## Crystals that contain ruthenium: mean nearest-neighbour distance and density

The mean nearest-neighbour distance and density given here for 13 crystals that contain ruthenium came from RPBE calculations run in SIESTA 5.4.2.

```json
[
  {"crystal": "NbRu (P4/mmm)", "mean nearest-neighbour distance (Å)": 2.77, "density (g/cm³)": 9.872},
  {"crystal": "Ru3Mo2 (R-3m)", "mean nearest-neighbour distance (Å)": 2.75, "density (g/cm³)": 11.028},
  {"crystal": "NbIrRu2 (Heusler)", "mean nearest-neighbour distance (Å)": 2.72, "density (g/cm³)": 13.052},
  {"crystal": "NbCoIrRu (Pmmm)", "mean nearest-neighbour distance (Å)": 2.71, "density (g/cm³)": 12.943},
  {"crystal": "TiRu (CsCl type)", "mean nearest-neighbour distance (Å)": 2.69, "density (g/cm³)": 8.253},
  {"crystal": "Ni3RuSn4 (R3)", "mean nearest-neighbour distance (Å)": 2.69, "density (g/cm³)": 9.010},
  {"crystal": "AlRu (CsCl type)", "mean nearest-neighbour distance (Å)": 2.62, "density (g/cm³)": 7.710},
  {"crystal": "AlCuIrRu (P4mm)", "mean nearest-neighbour distance (Å)": 2.58, "density (g/cm³)": 11.611},
  {"crystal": "RuSi (CsCl type)", "mean nearest-neighbour distance (Å)": 2.56, "density (g/cm³)": 8.306},
  {"crystal": "LaRuSi3 (I4mm)", "mean nearest-neighbour distance (Å)": 2.55, "density (g/cm³)": 5.788},
  {"crystal": "NiRu2 (fluorite)", "mean nearest-neighbour distance (Å)": 2.44, "density (g/cm³)": 9.655},
  {"crystal": "Ni3RuSi8 (Cmmm)", "mean nearest-neighbour distance (Å)": 2.39, "density (g/cm³)": 4.900},
  {"crystal": "CaRuO3 (cubic perovskite)", "mean nearest-neighbour distance (Å)": 2.14, "density (g/cm³)": 5.060}
]
```

Where the density was higher, the mean nearest-neighbour distance was mostly larger too. NiRu2 and AlRu did not fit this. The density of NiRu2 was higher (9.655 g/cm³ against 7.710 g/cm³), but its mean nearest-neighbour distance, 2.44 Å, was smaller than the 2.62 Å of AlRu. The density was highest for NbIrRu2 and lowest for Ni3RuSi8, with values of 13.052 g/cm³ and 4.900 g/cm³.